### Calculated change in volume per atom and substitution energy for point defects in crystals that contain sulfur

Here we look at 8 point defects in crystals that contain sulfur. For each one, the table gives the change in volume per atom and substitution energy as calculated with r2SCAN+D3(BJ) using the unnamed plane-wave code.

| crystal | crystal structure | defect | change in volume (%) | substitution energy (eV) |
|---|---|---|---|---|
| ZnCu2SiS4 | Pmn2_1 | In-doped, cell of 32 atoms | 2.6 | 1.71 |
| CdS | wurtzite | Ca-doped, cell of 36 atoms | 1.1 | -2.63 |
| Nb2WMoS8 | Pmm2 | Se-doped, cell of 24 atoms | 1.0 | 0.48 |
| MoS2 | P6_3/mmc | Pd-doped, cell of 54 atoms | 0.8 | 5.14 |
| GaS | P6_3/mmc | Al-doped, cell of 32 atoms | 0.1 | -0.53 |
| Zr2TeSe2S | P3m1 | I-doped, cell of 48 atoms | -0.3 | -0.81 |
| Hf2TeSeS2 | P3m1 | I-doped, cell of 24 atoms | -0.3 | -0.18 |
| Zr2TiSe4S2 | P3m1 | Nb-doped, cell of 36 atoms | -1.6 | 1.92 |

Comparing substitution energy and change in volume per atom in this table, no clear relation between the two appears. Among these crystals, Pd-doped MoS2 has the highest substitution energy (5.14 eV). The lowest value, -2.63 eV, is found for Ca-doped CdS. Here every defect is neutral, and the energies assume that atoms are exchanged with the pure elements.